Listed below are 7 films that contain sulfur with their band gap, electron affinity and ionisation energy, all calculated in VASP with TPSS. All structures come from an earlier relaxation with PBE.

| crystal | crystal structure | film | band gap (eV) | electron affinity (eV) | ionisation energy (eV) |
|---|---|---|---|---|---|
| CdS(10-10) | P6_3mc | 10.9 Å | 1.323 | 4.442 | 5.8 |
| Li2S(111) | antifluorite | 6.6 Å | 3.749 | 1.029 | 4.8 |
| Mg5TeSe3S(100) | Imm2 | 6.4 Å | 2.224 | 3.156 | 5.4 |
| SnS2(001) | Fd-3m | 13.2 Å | 0.953 | 5.083 | 6.0 |
| SnPb2S3(010) | P2_1/m | 4.2 Å | 1.728 | 3.057 | 4.8 |
| SiS2(110) | I-42d | 11.4 Å | 2.625 | 4.237 | 6.9 |
| Pb2TeS(110) | P4/mmm | 6.3 Å | 1.027 | 3.480 | 4.5 |

At 3.749 eV, the band gap of Li2S(111) is the largest in the table. That of SnS2(001), at 0.953 eV, is the smallest. In most cases, a crystal with a larger electron affinity has a smaller band gap. SiS2(110) has a larger electron affinity than SnPb2S3(010) (4.237 eV against 3.057 eV). Its band gap, at 2.625 eV, is nevertheless larger than the 1.728 eV of SnPb2S3(010).